# Surface energy and mean nearest-neighbour distance for a set of films with (100) faces that contain antimony

The calculations used PET-OMat-S in UPET 0.3.1 and cover 10 films with (100) faces that contain antimony. For each, the table gives the surface energy and mean nearest-neighbour distance.

```
crystal	crystal structure	film	surface energy (J/m²)	mean nearest-neighbour distance (Å)
In3Sb2As(100)	Imm2	4.6 Å	0.313	2.708
Ca2Sb(100)	I4/mmm	9.4 Å	0.496	3.176
InNiPdSb(100)	Pmn2_1	3.6 Å	0.665	2.516
GaPt2Sb(100)	Pmn2_1	3.8 Å	0.683	2.561
LaPd2Sb2(100)	P4/nmm	7.0 Å	0.716	2.770
Cu2Sb(100)	P4/nmm	4.0 Å	0.788	2.510
B3Sb2As(100)	Imm2	3.6 Å	0.975	2.065
InNi2Sb(100)	Pmn2_1	5.8 Å	1.046	2.526
Ni3Sb(100)	Pmmn	4.3 Å	1.157	2.523
LuZrSb(100)	I4/mmm	8.5 Å	1.189	3.027
```

The mean nearest-neighbour distance is largest for Ca2Sb(100) and smallest for B3Sb2As(100). No consistent trend connects the mean nearest-neighbour distance with the surface energy in this table. The mean nearest-neighbour distance is almost equal for InNiPdSb(100) (2.516 Å) and Ni3Sb(100) (2.523 Å), whereas the surface energy is 0.665 J/m² and 1.157 J/m², respectively.